This table holds the calculated density of states near the Fermi level, lattice parameter c and volume per atom of 8 crystals of space group P6/mmm that contain boron. The calculations were done in VASP at the SCAN level.

```
crystal,DOS within 0.2 eV of the Fermi level (states/eV per atom),c (Å),volume per atom (Å³)
HfB2,0.10,3.47,9.738
ZrB2,0.10,3.55,10.237
TiB2,0.13,3.23,8.500
ScB2,0.28,3.52,9.985
TaB2,0.32,3.32,9.040
NbB2,0.33,3.33,9.185
VB2,0.38,3.02,7.716
MoB2,0.47,3.33,8.709
```

Crystals with a larger lattice parameter c mostly have a larger volume per atom as well. MoB2 and TaB2 go against this tendency. With a lattice parameter c of 3.33 Å, MoB2 is above TaB2 (3.32 Å), while the volume per atom of MoB2, 8.709 Å³, is smaller than that of TaB2, 9.040 Å³. Looking at the lattice parameter c column, the values range from 3.02 Å for VB2 up to 3.55 Å for ZrB2. Along VB2 3.02 Å, NbB2 3.33 Å, TaB2 3.32 Å, where one element is replaced by the next one down its group, the lattice parameter c does not follow a single direction.